Computed volume per atom and density of states near the Fermi level for crystals that contain gold

Using PW91 as implemented in Quantum ESPRESSO, we obtain the volume per atom and density of states near the Fermi level of 6 crystals that contain gold, shown in the table.

```
crystal     structure  volume per atom (Å³)  DOS within 0.2 eV of the Fermi level (states/eV per atom)
AuPd4            R-3m                15.871                                                      1.757
AuPt        CsCl type                16.762                                                      0.758
AuPt          WC type                16.735                                                      0.537
MgAuSn   half-Heusler                22.985                                                      0.353
Li2TlAu         F-43m                18.486                                                      0.318
Li2GaAu         F-43m                15.185                                                      0.304
```

No consistent trend links the volume per atom to the density of states near the Fermi level among the crystals listed. With 1.757 states/eV per atom, AuPd4 tops the table in density of states near the Fermi level, and Li2GaAu comes last with 0.304 states/eV per atom.